I calculated the volume per atom and formation energy of 9 crystals of two elements with PBE. The program used was GPAW. The results are collected in the table.

| crystal | volume per atom (Å³) | formation energy (eV/atom) |
|---|---|---|
| CdP2 (P4_32_12) | 23.84 | −0.1622 |
| CdS (zinc blende) | 25.88 | −0.6605 |
| AgPb2 (P6/mmm) | 27.89 | 0.2263 |
| SiSb (WC type) | 22.04 | 0.6326 |
| Pd2Si (antifluorite) | 15.73 | −0.6002 |
| CaCu5 (P6/mmm) | 15.47 | −0.1301 |
| NiCu (P3m1) | 11.39 | 0.0186 |
| HgSe2 (Pa-3) | 26.88 | −0.0442 |
| NiPt2 (fluorite) | 15.98 | 0.2209 |

Of all crystals in the table, SiSb has the highest formation energy, at 0.6326 eV/atom. CdS has the lowest formation energy, at −0.6605 eV/atom. Knowing the volume per atom of a crystal in this table does not help much to guess its formation energy. Pd2Si has a volume per atom of 15.73 Å³, and NiPt2 has 15.98 Å³. These are nearly the same. Their values of formation energy, −0.6002 eV/atom and 0.2209 eV/atom, are clearly different.